### How crystals of three elements differ in longitudinal speed of sound and maximum zone-centre phonon frequency without LO shift

The table below lists the longitudinal speed of sound and maximum zone-centre phonon frequency without LO shift of 11 crystals of three elements, all calculated with PET-OMat-S in UPET 0.3.1.

<table>
<tr><th>crystal</th><th>structure</th><th>longitudinal speed of sound (km/s)</th><th>max. phonon at Γ, no LO shift (cm⁻¹)</th></tr>
<tr><td>TaNbN2</td><td>P-6</td><td>7.0</td><td>660</td></tr>
<tr><td>LiCo2O4</td><td>Imma</td><td>6.4</td><td>560</td></tr>
<tr><td>SrHfO3</td><td>cubic perovskite</td><td>6.3</td><td>564</td></tr>
<tr><td>CoIr2Ru3</td><td>P-3m1</td><td>5.8</td><td>242</td></tr>
<tr><td>Ti3PtSi4</td><td>Pm</td><td>5.8</td><td>439</td></tr>
<tr><td>VMoGe4</td><td>Pmc2_1</td><td>5.8</td><td>316</td></tr>
<tr><td>MnFeCo2</td><td>Pmmm</td><td>5.3</td><td>267</td></tr>
<tr><td>NiAgRu2</td><td>I4/mmm</td><td>5.1</td><td>235</td></tr>
<tr><td>TaVGe2</td><td>R-3m</td><td>4.6</td><td>270</td></tr>
<tr><td>Hf2AlCu</td><td>P4/mmm</td><td>4.1</td><td>283</td></tr>
<tr><td>CuAgPt</td><td>P3m1</td><td>4.1</td><td>214</td></tr>
</table>

Where the longitudinal speed of sound is higher, the maximum zone-centre phonon frequency without LO shift is mostly higher too. CoIr2Ru3 and Hf2AlCu go against this tendency. CoIr2Ru3 has the higher longitudinal speed of sound (5.8 km/s against 4.1 km/s), yet its maximum zone-centre phonon frequency without LO shift is lower than that of Hf2AlCu: 242 cm⁻¹ compared with 283 cm⁻¹.